We calculated the elastic constant C44 and Young's modulus of 10 crystals of three elements with MACE-MPA-0, using MACE 0.3.16. The table collects the results.

| crystal | C44 (GPa) | Young's modulus (GPa) |
|---|---|---|
| CoCuPt (I4mm) | 104 | 204 |
| Ti3AlC (Pm-3m) | 84 | 221 |
| TiAlIr (I4mm) | 75 | 192 |
| Ta3Co7Mo3 (R3m) | 75 | 229 |
| MgCu3O4 (P4/mmm) | 65 | 106 |
| Ni2TeO6 (P4_2/mnm) | 64 | 167 |
| ZrRu2W (P4/mmm) | 42 | 180 |
| MgCuO2 (P3m1) | 25 | 80 |
| Na3TlTe3 (Pm-3m) | 5 | 22 |
| SnSO (P2_13) | 5 | 30 |

Crystals with a higher Young's modulus mostly have a higher elastic constant C44 too. CoCuPt and Ta3Co7Mo3 are one counterexample. The Young's modulus of Ta3Co7Mo3 (229 GPa) is higher than that of CoCuPt (204 GPa), but the elastic constant C44 of Ta3Co7Mo3 (75 GPa) is lower than that of CoCuPt (104 GPa). ZrRu2W against MgCu3O4 is another exception. ZrRu2W has the higher Young's modulus, 180 GPa against 106 GPa, yet its elastic constant C44 is lower: 42 GPa against 65 GPa.